**Table of formation energy, mean nearest-neighbour distance and density for crystals of two elements**

Below, 12 crystals of two elements are listed together with their formation energy, mean nearest-neighbour distance and density. All values were obtained from calculations with PET-MAD-S 1.6 in UPET 0.3.1.

| crystal | structure | formation energy (eV/atom) | mean nearest-neighbour distance (Å) | density (g/cm³) |
|---|---|---|---|---|
| Zn3P2 | P-3m1 | −0.14 | 2.463 | 5.194 |
| SiSn3 | P3m1 | 0.13 | 2.683 | 5.093 |
| PtBi2 | P31m | −0.22 | 2.790 | 12.772 |
| AgPt | R-3m | −0.05 | 2.778 | 15.580 |
| NbTe4 | P4/mcc | −0.37 | 2.899 | 6.595 |
| CdN4 | C2/m | 0.56 | 1.520 | 5.095 |
| BeCu2 | cubic Laves | 0.35 | 2.452 | 6.411 |
| HfCd | P4/nmm | −0.10 | 3.070 | 11.396 |
| In2Ag3 | R-3m | 0.02 | 2.828 | 9.256 |
| Bi2Se | P-3m1 | −0.22 | 3.016 | 8.667 |
| Mg2Sn | P-62m | −0.05 | 3.104 | 4.035 |
| GeC | P6_3mc | 0.35 | 1.977 | 5.895 |

Crystals with a larger mean nearest-neighbour distance tend to have a lower formation energy. One departure is seen for In2Ag3, whose mean nearest-neighbour distance of 2.828 Å is larger than the 2.463 Å of Zn3P2, while its formation energy of 0.02 eV/atom is higher than the −0.14 eV/atom of Zn3P2. The highest formation energy in the table is found for CdN4 (0.56 eV/atom), the lowest for NbTe4 (−0.37 eV/atom).